# Effective hole mass and formation energy of crystals of space group I-4m2

Here we look at 10 crystals of space group I-4m2. Their effective hole mass and formation energy were calculated with PBE, using CP2K, and are given in the table. The mean atomic mass column is simply worked out from each formula.

| crystal | hole mass (mₑ) | formation energy (eV/atom) | mean atomic mass (u) |
|---|---|---|---|
| TaSi2AsO8 | 0.55 | -2.2257 | 36.67 |
| Sc2GeS4 | 0.26 | -1.4115 | 41.54 |
| Mg3Te2S | 0.43 | -0.9728 | 60.03 |
| Al3AsP2 | 0.30 | -0.5970 | 36.30 |
| MgHg2S3 | 0.18 | -0.5549 | 86.94 |
| Al3SbAs2 | 0.20 | -0.3686 | 58.76 |
| AlIn2As2P | 0.08 | -0.3169 | 72.91 |
| Si6GeC7 | 0.50 | -0.1695 | 23.23 |
| HfSi4C5 | 0.69 | -0.1517 | 35.09 |
| Si3GePb4C8 | 0.30 | 0.8414 | 67.61 |

When we compare the mean atomic mass with the effective hole mass, we see that a higher mean atomic mass usually comes with a smaller effective hole mass. Mg3Te2S and Sc2GeS4 depart from this pattern. The mean atomic mass is higher for Mg3Te2S (60.03 u) than for Sc2GeS4 (41.54 u), yet the effective hole mass of Mg3Te2S, at 0.43 mₑ, is larger than the 0.26 mₑ found for Sc2GeS4.